Crystals that contain caesium compared by net spin moment per atom, volume per atom and formation energy

Using VASP 6.6.1 at the PBE level, we computed the net spin moment per atom, volume per atom and formation energy of 10 crystals that contain caesium. The table collects these results. No calculation is behind the mean atomic mass. The formula of each crystal determines it.

```
crystal,mean atomic mass (u),net moment per atom (μB),volume per atom (Å³),formation energy (eV/atom)
CsYV2O6 (P4/mmm),41.97,0.195,12.0,-2.42
Cs2Mn3GeP4 (C222),62.72,0.543,23.5,-0.37
Cs2RbNi2Au5 (Amm2),145.35,0.053,27.1,-0.06
CsTiSeO (Pmm2),68.94,0.250,27.6,-1.53
Cs4NiAu6Ge2 (R-3m),147.49,0.000,28.9,-0.27
CsFe2Pb9 (P6/mmm),175.78,0.000,31.4,0.12
Cs3CoGe4 (Pmmn),93.52,0.112,36.4,-0.06
Cs3Ga4Ni (Pmmn),92.04,0.000,38.8,0.04
Cs6K3MnSb4 (P6_3/mmc),104.05,0.286,45.2,-0.35
Cs6MnSb3 (P2_1/m),121.77,0.400,46.8,-0.31
```

- Crystals with a higher formation energy mostly have a smaller net spin moment per atom, although this is a tendency rather than a strict rule.
- A counterexample is found in Cs6MnSb3 and CsYV2O6: -0.31 eV/atom against -2.42 eV/atom in formation energy, so Cs6MnSb3 has the higher formation energy, but 0.400 μB against 0.195 μB in net spin moment per atom, so its net spin moment per atom is larger.
- The formation energy ranges from -2.42 eV/atom for CsYV2O6 to 0.12 eV/atom for CsFe2Pb9.

These results do not establish that each crystal can be made. Some of the structures here exist only on paper.